**Computed values of density, volume per atom and Debye temperature for crystals of the NiAs type**

This table gives calculated values of the density, volume per atom and Debye temperature for 6 crystals of the NiAs type, with every calculation done in the unnamed code at the PBEsol level.

| crystal | density (g/cm³) | volume per atom (Å³) | elastic Debye temperature (K) |
|---|---|---|---|
| ThBi | 10.80 | 33.895 | 159.61 |
| PtBi | 14.83 | 22.622 | 180.26 |
| AuSn | 11.62 | 22.554 | 168.45 |
| PtSb | 12.77 | 20.596 | 203.24 |
| PtSn | 13.01 | 20.030 | 235.78 |
| AlP | 3.03 | 15.885 | 536.53 |

The two ends of the range of Debye temperature are AlP, with the highest Debye temperature of 536.53 K, and ThBi, with the lowest Debye temperature of 159.61 K. The Debye temperature and the volume per atom appear to be inversely linked, since a higher Debye temperature generally comes with a smaller volume per atom in this set. One exception can be seen when comparing PtBi with AuSn. Although PtBi has the higher Debye temperature (180.26 K against 168.45 K), its volume per atom of 22.622 Å³ is larger than that of AuSn, which is 22.554 Å³.